Selected crystals of space group Cccm and their calculated band gap and lattice parameter b

Listed below are 9 crystals of space group Cccm together with their band gap and lattice parameter b. These quantities were computed with PBE, and the calculations were run in VASP 6.6.1.

| crystal | band gap (eV) | b (Å) |
|---|---|---|
| SrAl2S4 | 3.90 | 10.6166 |
| SrIn2S4 | 2.17 | 10.6150 |
| Y2ScInN4 | 0.81 | 9.4943 |
| YSc2AlN4 | 0.45 | 9.0018 |
| Sc2GeTe4 | 0.32 | 11.7554 |
| SnBi2Te4 | 0.00 | 12.5872 |
| ScGeSbTe4 | 0.00 | 11.9337 |
| SrAl3Ga | 0.00 | 11.0928 |
| ScInGeTe4 | 0.00 | 12.1157 |

The lattice parameter b and the band gap vary largely in opposite directions: a larger lattice parameter b usually coincides with a smaller band gap. One deviation concerns SrAl2S4 and YSc2AlN4. The lattice parameter b is larger for SrAl2S4, at 10.6166 Å against 9.0018 Å, but the band gap of SrAl2S4, 3.90 eV, is larger than that of YSc2AlN4, 0.45 eV. Although the lattice parameter b of SrAl2S4 (10.6166 Å) is close to that of SrIn2S4 (10.6150 Å), the two crystals differ markedly in band gap: 3.90 eV against 2.17 eV.